Formation energy and lattice parameter a of crystals of space group C222 that contain palladium, calculated values

I computed the formation energy and lattice parameter a for 8 crystals of space group C222 that contain palladium with PBE, using VASP, and collect the results in the following table.

<table>
<tr><th>crystal</th><th>formation energy (eV/atom)</th><th>a (Å)</th></tr>
<tr><td>Hf2CoPd3Si4</td><td>-0.686</td><td>5.497</td></tr>
<tr><td>Ti2PdSi3</td><td>-0.463</td><td>4.827</td></tr>
<tr><td>PdPtSn8</td><td>-0.264</td><td>6.532</td></tr>
<tr><td>In8AuPd</td><td>-0.157</td><td>6.427</td></tr>
<tr><td>AuPdSn8</td><td>-0.152</td><td>6.634</td></tr>
<tr><td>AuPdPb8</td><td>-0.077</td><td>6.883</td></tr>
<tr><td>CrNiPd2B2</td><td>0.002</td><td>5.256</td></tr>
<tr><td>AuPdSb8</td><td>0.018</td><td>6.416</td></tr>
</table>

Among these crystals, the lattice parameter a of AuPdPb8 is largest, at 6.883 Å, while that of Ti2PdSi3 is smallest, at 4.827 Å. No clear tendency links the formation energy to the lattice parameter a among these crystals. I average the lattice parameter a separately: 6.590 Å for the 4 crystals that contain gold, and 5.528 Å for the rest.